**Band gap and ionisation energy for a set of films that contain boron**

For this report I calculated the band gap and ionisation energy of 7 films that contain boron, using r2SCAN in VASP 6.6.1, and the results are gathered in the table below.

```
crystal            crystal structure   film  band gap (eV)  ionisation energy (eV)
InB3Sb2P2(11-20)                 R3m  7.4 Å          0.760                   5.116
Ga4BSb2As3(11-20)                R3m  6.0 Å          0.235                   5.077
BN(110)                  zinc blende  7.7 Å          3.047                   6.810
Ga2BSbAs2(11-20)                P3m1  7.8 Å          0.916                   5.086
Al3InBAs5(11-20)                 R3m  3.9 Å          1.801                   5.534
Al2BAsP2(100)                   Imm2  5.5 Å          0.447                   5.583
AlInBSb3(010)                     Cm  6.2 Å          0.276                   4.925
```

There is a general tendency for the ionisation energy to be higher where the band gap is larger. Ga2BSbAs2(11-20) and Al2BAsP2(100) are a case where the tendency fails, since Ga2BSbAs2(11-20) has the larger band gap (0.916 eV compared with 0.447 eV) but an ionisation energy that is lower (5.086 eV compared with 5.583 eV). For the 4 crystals that contain antimony, the average band gap comes to 0.547 eV, against 1.765 eV for the remaining crystals. BN(110) comes out with the largest band gap in the table, 3.047 eV, whilst Ga4BSb2As3(11-20) has the smallest band gap, 0.235 eV.